I calculated the maximum atomic spin moments for 8 crystals that contain copper with LDA, using GPAW 26.7.0, and put the results in the table below. Before these calculations, the structures had been relaxed with PBEsol, which is another method. The mean atomic mass isn't a calculated result. It follows directly from the formula.

<table>
<tr><th>crystal</th><th>structure</th><th>max. spin moment of an atom (μB)</th><th>mean atomic mass (u)</th></tr>
<tr><td>NiCuRh</td><td>Imm2</td><td>0.5</td><td>75.05</td></tr>
<tr><td>Co4NiCu2Pt</td><td>P2/m</td><td>1.7</td><td>77.07</td></tr>
<tr><td>Ba2CuMoSe6</td><td>I4/m</td><td>0.9</td><td>90.80</td></tr>
<tr><td>CoNiCu</td><td>P3m1</td><td>1.5</td><td>60.39</td></tr>
<tr><td>CoCuPdPt</td><td>Pmmm</td><td>1.8</td><td>105.99</td></tr>
<tr><td>CoCu2SiS4</td><td>I-42m</td><td>1.8</td><td>42.79</td></tr>
<tr><td>CoCu</td><td>Fd-3m</td><td>1.5</td><td>61.24</td></tr>
<tr><td>BaCuO3</td><td>P6_3/mmc</td><td>0.0</td><td>49.77</td></tr>
</table>

In this set, knowing the maximum atomic spin moment doesn't tell you much about the mean atomic mass. The 5 crystals that contain cobalt have a mean maximum atomic spin moment of 1.7 μB. The rest come to 0.5 μB.